Calculated elastic constant C44, elastic constant C11, transverse speed of sound and band gap of crystals that contain phosphorus

For 8 crystals that contain phosphorus I computed the elastic constant C44, elastic constant C11, transverse speed of sound and band gap with PBEsol. The calculations were carried out in VASP, and the table summarizes the results.

```
crystal             C44 (GPa)  C11 (GPa)  transverse speed of sound (km/s)  band gap (eV)
La3AlP (Pm-3m)             15     138.51                               2.5            0.0
GaIn2P3 (P3m1)             32     124.00                               2.8            0.5
AlIn2P2N (P3m1)            32     138.92                               2.8            0.0
In4SbAs2P (I-42m)          35      77.26                               2.2            0.0
Ca3Ag3As2P (P-62m)         47     128.33                               2.8            0.0
In2BP3 (I-4m2)             48     141.70                               3.0            0.2
AlGa3PN3 (P3m1)            66     258.55                               4.0            0.0
HfTiPC (P4/mmm)            89     321.27                               3.9            0.0
```

I find the highest elastic constant C11 for HfTiPC (321.27 GPa) and the lowest elastic constant C11 for In4SbAs2P (77.26 GPa). On the whole, the transverse speed of sound rises with the elastic constant C11: where the elastic constant C11 is higher, the transverse speed of sound is mostly higher too. The trend breaks down for La3AlP relative to GaIn2P3. Its elastic constant C11 is higher, at 138.51 GPa against 124.00 GPa, but its transverse speed of sound is lower, at 2.5 km/s against 2.8 km/s. The mean elastic constant C11 is 120.47 GPa among the 4 crystals that contain indium and 211.66 GPa among those that do not.